### Band gap, volume per atom and formation energy across crystals that contain nitrogen

The rows hold 8 crystals that contain nitrogen. Their band gap, volume per atom and formation energy are calculated values, obtained with r2SCAN+rVV10 in the unnamed plane-wave code. Mean atomic mass comes from the formula alone, not from the calculations.

| crystal | mean atomic mass (u) | band gap (eV) | volume per atom (Å³) | formation energy (eV/atom) |
|---|---|---|---|---|
| BN (R3m) | 12.4 | 4.6 | 8.80 | -1.410 |
| Al4B4AsN7 (Pm) | 20.3 | 0.0 | 12.24 | -0.868 |
| AlN (wurtzite) | 20.5 | 4.9 | 10.37 | -1.680 |
| Sc3GaInN5 (R3m) | 38.9 | 1.5 | 11.15 | -1.379 |
| Al4B2Sb3N3 (P3m1) | 44.7 | 0.0 | 15.97 | -0.076 |
| In2B4Sb3N3 (P3m1) | 56.7 | 0.0 | 15.75 | 0.381 |
| AlIn6N7 (C2/m) | 58.1 | 0.8 | 11.96 | -0.152 |
| Hf2GeN2O3 (Cmc2_1) | 63.2 | 2.5 | 13.05 | -2.242 |

The formation energy of In2B4Sb3N3 is the highest here, at 0.381 eV/atom. That of Hf2GeN2O3 is the lowest, at -2.242 eV/atom. Band gap and formation energy run in opposite directions, as a rule. A larger band gap mostly comes with a lower formation energy. BN breaks the tendency. With 4.6 eV, its band gap is larger than the 2.5 eV of Hf2GeN2O3. Its formation energy of -1.410 eV/atom is higher than the -2.242 eV/atom of Hf2GeN2O3. Averaged over the 3 crystals that contain indium, the formation energy is -0.383 eV/atom. Over all other crystals it is -1.255 eV/atom.